I ran PBEsol calculations in VASP 6.6.1 for 11 crystals that contain caesium, and the table collects their Young's modulus, transverse speed of sound and longitudinal speed of sound.

```json
[
  {"crystal": "Cs2HgSe", "structure": "Heusler", "Young's modulus (GPa)": 21, "transverse speed of sound (km/s)": 1.18, "longitudinal speed of sound (km/s)": 2.14},
  {"crystal": "CsK3Au4", "structure": "Im-3m", "Young's modulus (GPa)": 24, "transverse speed of sound (km/s)": 1.16, "longitudinal speed of sound (km/s)": 2.07},
  {"crystal": "Cs2AgBiBr6", "structure": "Fm-3m", "Young's modulus (GPa)": 26, "transverse speed of sound (km/s)": 1.38, "longitudinal speed of sound (km/s)": 2.81},
  {"crystal": "Cs2LiGaH4F2", "structure": "C2/m", "Young's modulus (GPa)": 33, "transverse speed of sound (km/s)": 1.81, "longitudinal speed of sound (km/s)": 3.17},
  {"crystal": "CsPbIBrCl", "structure": "Pmmm", "Young's modulus (GPa)": 23, "transverse speed of sound (km/s)": 1.36, "longitudinal speed of sound (km/s)": 2.65},
  {"crystal": "CsPbBr3", "structure": "cubic perovskite", "Young's modulus (GPa)": 23, "transverse speed of sound (km/s)": 1.35, "longitudinal speed of sound (km/s)": 2.63},
  {"crystal": "Cs4SnS4", "structure": "P-43m", "Young's modulus (GPa)": 18, "transverse speed of sound (km/s)": 1.35, "longitudinal speed of sound (km/s)": 2.51},
  {"crystal": "CsNaGeF6", "structure": "F-43m", "Young's modulus (GPa)": 31, "transverse speed of sound (km/s)": 1.77, "longitudinal speed of sound (km/s)": 3.48},
  {"crystal": "CsYTe2", "structure": "R-3m", "Young's modulus (GPa)": 43, "transverse speed of sound (km/s)": 1.81, "longitudinal speed of sound (km/s)": 3.17},
  {"crystal": "CsCrS2", "structure": "R-3m", "Young's modulus (GPa)": 91, "transverse speed of sound (km/s)": 2.77, "longitudinal speed of sound (km/s)": 4.81},
  {"crystal": "Cs2CdPbBr6", "structure": "P4/mmm", "Young's modulus (GPa)": 26, "transverse speed of sound (km/s)": 1.44, "longitudinal speed of sound (km/s)": 2.79}
]
```

The highest longitudinal speed of sound in the table belongs to CsCrS2 (4.81 km/s), the lowest to CsK3Au4 (2.07 km/s). As a rule, the higher the transverse speed of sound, the higher the longitudinal speed of sound, although the trend is not strict. Cs2LiGaH4F2 does not fit the trend. Compared with CsNaGeF6, its transverse speed of sound is higher (1.81 km/s against 1.77 km/s), while its longitudinal speed of sound is lower (3.17 km/s against 3.48 km/s).